# Calculated electron affinity, minimum direct gap and ionisation energy across films with (11-20) faces

Using PBE in GPAW, we calculated the electron affinity, minimum direct gap and ionisation energy of 10 films with (11-20) faces, and the results are listed below. The geometries come from an earlier relaxation with r2SCAN.

```
crystal           crystal structure             film  electron affinity (eV)  minimum direct gap (eV)  ionisation energy (eV)
Cd2PI(11-20)                   P3m1            4.3 Å                    3.25                    2.619                     5.5
MgTe(11-20)                wurtzite           13.8 Å                    3.31                    2.578                     5.9
SiGe(11-20)                   P-6m2  9.8 Å, H-capped                    3.33                    1.772                     4.6
SiGe3(11-20)                    R3m  6.0 Å, H-capped                    2.97                    1.593                     4.5
Al2GaAs3(11-20)                P3m1            8.0 Å                    3.95                    1.452                     5.1
Pb2SeS(11-20)                  R-3m            8.6 Å                    3.20                    1.298                     4.4
PbS(11-20)                   P6_3mc            6.2 Å                    3.86                    1.179                     5.0
HgCdTe2(11-20)                 P3m1           11.5 Å                    4.18                    0.978                     5.2
AlInSbP(11-20)                  R3m            6.4 Å                    4.63                    0.566                     5.1
KSn2AsBr2(11-20)              P-6m2            6.3 Å                    4.13                    0.319                     4.3
```

In most cases, the crystals with a larger electron affinity show a smaller minimum direct gap. Counterexample: SiGe(11-20), electron affinity 3.33 eV, minimum direct gap 1.772 eV, against Pb2SeS(11-20), electron affinity 3.20 eV, minimum direct gap 1.298 eV. The electron affinity is larger for SiGe(11-20), the minimum direct gap larger. A further exception is Cd2PI(11-20) compared with SiGe3(11-20). Its electron affinity is larger, 3.25 eV against 2.97 eV, but its minimum direct gap of 2.619 eV is larger than the 1.593 eV of SiGe3(11-20). Cd2PI(11-20) and Pb2SeS(11-20) have nearly the same electron affinity (3.25 eV and 3.20 eV), but their minimum direct gap differs clearly: 2.619 eV against 1.298 eV. The largest electron affinity in the table belongs to AlInSbP(11-20) (4.63 eV). The smallest electron affinity belongs to SiGe3(11-20) (2.97 eV).